**Computed formation energies across crystals of space group Cm**

This section collects formation energies for 8 crystals of space group Cm. The values are results of PBE calculations carried out with GPAW 26.7.0. The mean atomic mass requires no calculation of the crystal. It is obtained from the formula alone.

\begin{tabular}{lrr}
\hline
crystal & mean atomic mass (u) & formation energy (eV/atom) \\
\hline
Ge3Sn5Pb2 & 123 & 0.098 \\
Ge3Sn5 & 101 & 0.116 \\
SiGe3Sn4 & 90 & 0.147 \\
Si3Ge5Pb2 & 86 & 0.169 \\
MgCd4Se2S3 & 73 & -0.660 \\
Si3Ge5Sn2 & 68 & 0.063 \\
BaMg2Al2 & 48 & -0.098 \\
MgZnSn2O6 & 42 & -1.747 \\
\hline
\end{tabular}

The formation energy ranges from -1.747 eV/atom for MgZnSn2O6 to 0.169 eV/atom for Si3Ge5Pb2. The mean atomic mass and the formation energy tend to rise together: a higher mean atomic mass usually comes with a higher formation energy. Against this trend, Ge3Sn5Pb2 has a higher mean atomic mass than Si3Ge5Pb2 (123 u versus 86 u), and still the formation energy of Ge3Sn5Pb2 is lower: 0.098 eV/atom against 0.169 eV/atom.